Computed minimum direct gap, mean nearest-neighbour distance and density for selected crystals that contain aluminium

We calculated the minimum direct gap, mean nearest-neighbour distance and density for 8 crystals that contain aluminium with PBE in VASP 6.6.1. The results are given in the table. The mean atomic mass needed no calculation of the kind described above, since it followed from the formula alone.

```
crystal    structure  minimum direct gap (eV)  mean nearest-neighbour distance (Å)  density (g/cm³)  mean atomic mass (u)
LuAlO3         P-3m1                     2.95                                2.079             7.60                  50.0
AlIn5N6           R3                     0.19                                2.061             6.31                  57.1
AlGa3InN5        R3m                     0.79                                1.964             5.66                  42.1
Al5InN6         P2/m                     3.41                                2.049             5.00                  27.8
Al2InBN4          Cm                     1.72                                1.774             4.62                  29.5
AlBSbP          P3m1                     1.08                                2.170             3.99                  47.6
Al2GaB2N5        R3m                     3.40                                1.713             3.97                  21.5
Al2CS            R3m                     1.82                                2.044             2.59                  24.5
```

The largest mean nearest-neighbour distance in the table belonged to AlBSbP, at 2.170 Å, while Al2GaB2N5 had the smallest mean nearest-neighbour distance, at 1.713 Å. As a rule, though not without exceptions, the crystals with the larger mean nearest-neighbour distance were also those with the higher mean atomic mass. Comparing Al5InN6 with AlGa3InN5 gave a counterexample. The mean nearest-neighbour distance of Al5InN6, 2.049 Å, was larger than that of AlGa3InN5, 1.964 Å, whereas its mean atomic mass, 27.8 u, was lower than the 42.1 u found for AlGa3InN5. Another departure appeared when AlBSbP was compared with AlIn5N6. Although AlBSbP had a larger mean nearest-neighbour distance (2.170 Å versus 2.061 Å), the mean atomic mass we obtained for it, 47.6 u, was lower than that of AlIn5N6, which was 57.1 u. The crystals AlIn5N6 and Al2CS had nearly the same mean nearest-neighbour distance, 2.061 Å and 2.044 Å, but clearly different mean atomic masses, 57.1 u and 24.5 u. Volumes calculated with PBE are usually slightly larger than measured, and the densities are correspondingly slightly too low.